**Comparing density, minimum optical phonon frequency and formation energy across crystals of space group P4mm**

Here, 14 crystals of space group P4mm are listed with their density, minimum optical phonon frequency and formation energy. Each value was computed with PET-MAD-S 1.6 in UPET.

```
crystal,density (g/cm³),min. optical phonon at Γ (cm⁻¹),formation energy (eV/atom)
ZnAlGe,5.23,32,0.22
LaYGa4Pt4,11.28,38,-1.05
HfTaZnPt,15.09,78,-0.35
Ti2Al10W3Mo,6.90,59,-0.21
Ti2TaAl10W3,7.39,62,-0.21
Na2Ag2TeSe,5.46,50,-0.70
SnPbI2F2,6.45,-88,-1.63
Zn4SbAs,6.73,-51,0.11
SrHfCu2Sb4,7.94,12,-0.43
La2SbClF2,5.89,58,-3.05
Li2Ag2TeSe,5.86,-54,-0.67
Zr2Ge2PF,6.15,-90,-1.26
ZnSn2Pb3Se6,7.02,-125,-0.52
LiZnAl,3.30,135,-0.01
```

The highest density in the table belongs to HfTaZnPt (15.09 g/cm³). The lowest density belongs to LiZnAl (3.30 g/cm³). Knowing the density of a crystal in this table does not help much to guess its formation energy. In density, La2SbClF2 and Li2Ag2TeSe are very close, at 5.89 g/cm³ and 5.86 g/cm³. In formation energy, they are far apart, at -3.05 eV/atom and -0.67 eV/atom. A negative entry in this table should be read as an imaginary frequency. If a structure has an imaginary frequency, it is not stable in this form. The calculations say nothing about whether a crystal can be made. Some of the crystals in this list are only on paper.